**Calculated change in volume per atom and distance to the site's neighbours of point defects in crystals that contain indium**

The data set covers 8 point defects in crystals that contain indium. For each of them it gives the change in volume per atom and distance to the site's neighbours, calculated with PBE using CP2K 2026.2.

```
crystal     crystal structure                      defect  change in volume (%)  mean distance to neighbours (Å)
GaInSb2                 P-4m2  Ru-doped, cell of 32 atoms                -0.624                           2.5954
Al2GaInP4                  Pm                      25% Ge                 3.545                           2.5251
GaInP2                    R3m                    14.3% Zn                -0.319                           2.4311
In4Sb3As                 Amm2                    12.5% Cd                -0.753                           2.7906
In3SbP2                  C222                    12.5% Si                 0.411                           2.6049
Al2GaInSe6                 Cm                      25% Ge                 1.187                           2.5423
AlIn3As4                  R3m                      25% Si                -0.846                           2.6077
In6PN5                   P3m1                    5.56% Sn                 0.542                           2.1693
```

- Crystals with a larger distance to the site's neighbours mostly have a smaller change in volume per atom, though not every pair follows this.
- For Al2GaInP4 with 25% Ge and In6PN5 with 5.56% Sn the tendency is reversed: distance to the site's neighbours 2.5251 Å against 2.1693 Å, change in volume per atom 3.545 % against 0.542 %, so Al2GaInP4 with 25% Ge has the larger distance to the site's neighbours but the larger change in volume per atom.
- Similar distance to the site's neighbours (2.5251 Å for Al2GaInP4 with 25% Ge, 2.5423 Å for Al2GaInSe6 with 25% Ge) goes here with a clearly different change in volume per atom (3.545 % and 1.187 %).
- At the top end of the distance to the site's neighbours range stands In4Sb3As with 12.5% Cd with 2.7906 Å. The bottom end is In6PN5 with 5.56% Sn with 2.1693 Å.